### Crystals that contain antimony: calculated volume per atom, transverse speed of sound and Poisson's ratio

Below are volume per atom, transverse speed of sound and Poisson's ratio of 14 crystals that contain antimony. They come from r2SCAN calculations run in VASP.

\begin{tabular}{lrrrr}
\hline
crystal & structure & volume per atom (Å³) & transverse speed of sound (km/s) & Poisson's ratio \\
\hline
AlIn4Sb5 & I-4m2 & 34.0 & 2.1 & 0.2754 \\
In4SbP3 & P-43m & 27.9 & 2.5 & 0.2849 \\
Al3SbAs2 & I-4m2 & 25.0 & 3.2 & 0.2557 \\
In3AuSb2Te2 & P-4m2 & 34.3 & 1.7 & 0.3200 \\
In4SbAs2P & P-42m & 29.4 & 2.2 & 0.2865 \\
Mg3Sb & Cu3Au type & 22.3 & 2.4 & 0.3015 \\
RuSbO3 & R3c & 12.0 & 2.4 & 0.2810 \\
Mg2BiSb3O12 & Cmm2 & 11.6 & 3.9 & 0.2683 \\
CdSiSbAs & I2\_12\_12\_1 & 27.1 & 2.4 & 0.2866 \\
GaHgSbTe & R3m & 32.0 & 1.8 & 0.2882 \\
Al2InSbAs2 & P3m1 & 26.7 & 2.7 & 0.2668 \\
ScSb & rock salt & 25.5 & 2.8 & 0.2536 \\
Ga6SbAsP4 & C222 & 21.9 & 3.3 & 0.2323 \\
InSb & wurtzite & 35.2 & 2.0 & 0.2792 \\
\hline
\end{tabular}

For the Poisson's ratio, Ga6SbAsP4 marks the low end of the table and In3AuSb2Te2 the high end. Sorting by the transverse speed of sound roughly sorts the crystals by the Poisson's ratio in reverse. Mg3Sb and InSb go against the tendency. The transverse speed of sound is higher for Mg3Sb, at 2.4 km/s against 2.0 km/s. Its Poisson's ratio is still higher, at 0.3015 against 0.2792.